Ionisation energy, mean nearest-neighbour distance, surface energy and band gap for films with (101) faces

We calculated ionisation energy, mean nearest-neighbour distance, surface energy and band gap for 6 films with (101) faces. The method was LDA. The program was VASP. The results are listed below.

| crystal | crystal structure | film | ionisation energy (eV) | mean nearest-neighbour distance (Å) | surface energy (J/m²) | band gap (eV) |
|---|---|---|---|---|---|---|
| SiO2(101) | P4_12_12 | 8.0 Å | 8.9 | 1.6248 | 1.032 | 5.368 |
| GeO2(101) | rutile | 7.2 Å | 7.8 | 1.8270 | 1.977 | 1.187 |
| YClO(101) | P4/nmm | 13.2 Å | 6.4 | 2.3862 | 1.184 | 4.168 |
| Bi2SeO2(101) | I4/mmm | 3.7 Å | 5.3 | 2.2652 | 0.539 | 1.655 |
| InTlSe2(101) | I4/mcm | 7.6 Å | 5.1 | 2.6716 | 0.571 | 1.135 |
| Mg4SiGe(101) | P4/mmm | 10.9 Å | 3.5 | 2.6832 | 0.690 | 0.403 |

The band gap ranges from 0.403 eV for Mg4SiGe(101) to 5.368 eV for SiO2(101). Crystals with a higher ionisation energy mostly have a larger band gap as well. GeO2(101) and YClO(101) run against this tendency. The ionisation energy of GeO2(101) is higher, at 7.8 eV against 6.4 eV. Yet its band gap is smaller, at 1.187 eV against 4.168 eV.